Effective hole mass, minimum direct gap and volume per atom of crystals of space group R3m

Here are 13 crystals of space group R3m. The columns show effective hole mass, minimum direct gap and volume per atom. These are calculated values. The method is LDA, and the program is Quantum ESPRESSO.

| crystal | hole mass (mₑ) | minimum direct gap (eV) | volume per atom (Å³) |
|---|---|---|---|
| Ga3AlAs4 | 0.1 | 0.669 | 22.147 |
| Al3InSb4 | 0.1 | 0.830 | 29.612 |
| Al3InAs4 | 0.2 | 0.943 | 23.525 |
| Al2SbAs | 0.2 | 0.475 | 25.319 |
| Al5As3P2 | 0.3 | 2.123 | 21.411 |
| Al3InP4 | 0.3 | 1.937 | 21.132 |
| Zn5Se2S3 | 0.3 | 1.417 | 19.727 |
| CdPbSe2 | 0.5 | 1.490 | 31.709 |
| NbBiC2 | 0.6 | 1.061 | 18.217 |
| HfSi4GeN8 | 0.7 | 1.458 | 9.250 |
| ZrSiC2 | 0.7 | 0.948 | 12.877 |
| RbKIBr | 1.1 | 3.677 | 38.017 |
| Cs2In2Br3F3 | 1.2 | 2.790 | 25.895 |

Among these crystals, RbKIBr has the largest minimum direct gap. Al2SbAs has the smallest one. The effective hole mass tends to follow the minimum direct gap. Crystals whose minimum direct gap is larger mostly have an effective hole mass that is larger. Not every pair fits. Al5As3P2 has the larger minimum direct gap, 2.123 eV compared with 0.948 eV for ZrSiC2. Its effective hole mass, 0.3 mₑ, is smaller than the 0.7 mₑ of ZrSiC2. A further exception follows. For Al3InP4, the minimum direct gap is 1.937 eV. For NbBiC2, it is 1.061 eV. So Al3InP4 has the larger minimum direct gap. But the effective hole mass of Al3InP4 is smaller, at 0.3 mₑ against 0.6 mₑ for NbBiC2. One element moves down its group in Al3InP4 1.937 eV, Al3InAs4 0.943 eV, Al3InSb4 0.830 eV. Each step lowers the minimum direct gap.